# Table of bulk modulus and transverse speed of sound, crystals of space group I-4

Below are 19 crystals of space group I-4 with their bulk modulus and transverse speed of sound. Each value was computed in UPET 0.3.1 at the PET-OMAD-S level.

| crystal | bulk modulus (GPa) | transverse speed of sound (km/s) |
|---|---|---|
| Tl2CdTe4 | 25 | 1.40 |
| GaInHgTe4 | 29 | 1.51 |
| In2CdTe4 | 25 | 1.52 |
| AlGaAg2Se4 | 58 | 1.61 |
| CdCuAgGeTe4 | 48 | 1.65 |
| In2CdSe4 | 28 | 1.70 |
| CaGa2Se4 | 27 | 1.72 |
| SiGe4SnPb2 | 50 | 1.81 |
| ZnIn2Se4 | 33 | 1.81 |
| In2CdS4 | 30 | 1.95 |
| GaInCu2Se4 | 63 | 2.01 |
| ZnAl2Te4 | 32 | 2.01 |
| ZnCuAgSiSe4 | 66 | 2.05 |
| Al2HgS4 | 40 | 2.34 |
| ZnGa2S4 | 46 | 2.81 |
| Mg2GeSnP4 | 62 | 2.87 |
| BeCdSi2As4 | 71 | 2.91 |
| ZnBeGeSnP4 | 78 | 3.33 |
| Al5AsP4 | 79 | 3.94 |

In2CdS4 30 GPa, In2CdSe4 28 GPa, In2CdTe4 25 GPa. Here one element moves down its group, and the bulk modulus falls each time. In most cases, where the transverse speed of sound is higher, the bulk modulus is higher.

The trend fails for In2CdS4 against AlGaAg2Se4. Transverse speed of sound: 1.95 km/s and 1.61 km/s. Bulk modulus: 30 GPa and 58 GPa. The bulk modulus of In2CdS4 is lower despite the higher transverse speed of sound. The 3 crystals that contain phosphorus have a mean bulk modulus of 73 GPa. The rest average 42 GPa.